This section reports density of states near the Fermi level, change in volume per atom and distance to the site's neighbours of 8 point defects in crystals that contain vanadium, computed with PBE in VASP 6.6.1.

| crystal | crystal structure | defect | DOS within 0.4 eV of the Fermi level (states/eV per atom) | change in volume (%) | mean distance to neighbours (Å) |
|---|---|---|---|---|---|
| VB2 | P6/mmm | P-doped, cell of 24 atoms | 0.47 | 4.2 | 1.87 |
| Hf2VC3 | P2/m | 12.5% Sc | 0.33 | -0.1 | 2.35 |
| V3C2F | P-4m2 | 16.7% Sn | 0.72 | 6.6 | 2.40 |
| V2Mn | CdI2 type | Fe-doped, cell of 27 atoms | 0.85 | -0.2 | 2.69 |
| TaVC2 | R-3m | 25% Mo | 0.43 | 1.7 | 2.18 |
| Nb3VC2N2 | P-6m2 | 8.33% Bi | 0.51 | 3.2 | 2.28 |
| VCo2Sn | Heusler | 25% Al | 0.80 | -3.1 | 2.47 |
| VO2 | rutile | 12.5% Bi, +2.4% biaxial strain in the (001) plane | 0.42 | 5.3 | 2.27 |

There is a tendency for the distance to the site's neighbours to be larger in crystals whose density of states near the Fermi level is higher, with some exceptions. The tendency does not hold for P-doped VB2 compared with Hf2VC3 with 12.5% Sc. With a higher density of states near the Fermi level (0.47 states/eV per atom, against 0.33 states/eV per atom for Hf2VC3 with 12.5% Sc), P-doped VB2 has a smaller distance to the site's neighbours, 1.87 Å against 2.35 Å.